Crystals of space group P-4m2, volume per atom, band gap and density

The table below gives volume per atom, band gap and density for 11 crystals of space group P-4m2, all calculated with revPBE using SIESTA.

```
crystal   volume per atom (Å³)  band gap (eV)  density (g/cm³)
HgCdSe2                  31.47           0.00              6.2
GaAlSb2                  31.12           0.34              4.5
Na4Tl3Cd                 28.61           0.00              5.9
SiGe2Sn                  26.81           0.00              4.5
GaSbP2                   26.71           0.00              3.9
CuAgCl2                  24.42           0.64              4.1
GaInP2                   24.36           0.73              4.2
InBP2                    18.60           0.28              4.2
GaBP2                    16.36           0.49              3.6
AlBP2                    16.33           0.88              2.5
NbAlO4                   10.24           2.08              5.0
```

On the whole, band gap falls as volume per atom rises in this table, with some exceptions. GaAlSb2 does not fit the trend. Compared with GaSbP2, its volume per atom is larger (31.12 Å³ against 26.71 Å³), while its band gap is larger (0.34 eV against 0.00 eV). Of the entries, 3 contain aluminium. Their mean band gap is 1.10 eV, while the other crystals come to 0.27 eV.